This table holds calculated density and volume per atom for 13 crystals of two elements. I ran the calculations in UPET at the PET-MAD-S 1.6 level. I did not calculate the mean atomic mass. It follows directly from the formula of each crystal.

| crystal | structure | density (g/cm³) | mean atomic mass (u) | volume per atom (Å³) |
|---|---|---|---|---|
| BiSb | P2_1/m | 7.999 | 165 | 34.3 |
| LaIn3 | Cu3Au type | 7.546 | 121 | 26.6 |
| GeSn | rock salt | 6.638 | 96 | 23.9 |
| Si3Sn | Pmn2_1 | 3.596 | 51 | 23.4 |
| BaC2 | I4/mmm | 3.851 | 54 | 23.2 |
| In2O | Pn-3m | 6.584 | 82 | 20.6 |
| AgAs3 | Cu3Au type | 7.248 | 83 | 19.1 |
| WAs | I4_1md | 13.250 | 129 | 16.2 |
| AgPt | P4/mmm | 15.537 | 151 | 16.2 |
| Pd4Se | P-42_1c | 10.527 | 101 | 15.9 |
| W3Mo | P2/m | 16.930 | 162 | 15.9 |
| Nb7Co6 | R-3m | 9.013 | 77 | 14.2 |
| Cu3Sn | Pmmn | 9.158 | 77 | 14.0 |

The density tends to grow with the mean atomic mass, with some exceptions. I note GeSn and Nb7Co6 as one departure from the rule. The mean atomic mass of GeSn (96 u) is higher than that of Nb7Co6 (77 u), and still its density, 6.638 g/cm³, is lower than 9.013 g/cm³. The volume per atom explains the result. For GeSn it is 23.9 Å³, for Nb7Co6 only 14.2 Å³, and this outweighs the heavier atoms of GeSn, so GeSn is the less dense of the two.